Here we turn to 10 crystals of space group P-42_1m. Their formation energy, density and mean nearest-neighbour distance, as listed in the table, come from calculations with PBEsol performed in Quantum ESPRESSO. The column for mean atomic mass stands apart from the others, being derived from the formula rather than calculated.

| crystal | formation energy (eV/atom) | mean atomic mass (u) | density (g/cm³) | mean nearest-neighbour distance (Å) |
|---|---|---|---|---|
| NaSi5 | 0.11 | 27.2 | 2.5 | 2.4097 |
| TiVO4 | −2.77 | 27.1 | 4.5 | 1.8954 |
| NaLiGa2Te4 | −0.43 | 85.0 | 4.5 | 2.6566 |
| GeSnSe4 | −0.04 | 84.5 | 5.6 | 2.5574 |
| NaSn5 | −0.11 | 102.8 | 5.9 | 2.8962 |
| WO3 | −2.19 | 58.0 | 6.9 | 1.8045 |
| Cu3Se2 | −0.13 | 69.7 | 6.9 | 2.4105 |
| HfVO4 | −2.96 | 48.9 | 7.4 | 1.9343 |
| NaPb5 | 0.04 | 176.5 | 9.1 | 3.0885 |
| ZrHfN | −1.40 | 94.6 | 10.2 | 2.2224 |

The mean nearest-neighbour distance ranges from 1.8045 Å for WO3 to 3.0885 Å for NaPb5. Broadly speaking, mean atomic mass and mean nearest-neighbour distance move together: the crystals whose mean atomic mass is higher mostly show a larger mean nearest-neighbour distance. A comparison of WO3 with NaSi5 runs the other way. With 58.0 u against 27.2 u, the mean atomic mass of WO3 is higher, while its mean nearest-neighbour distance, 1.8045 Å against 2.4097 Å, is smaller. Consider NaSi5 and TiVO4. Their mean atomic mass is practically the same, 27.2 u against 27.1 u, but their mean nearest-neighbour distance is not, at 2.4097 Å against 1.8954 Å.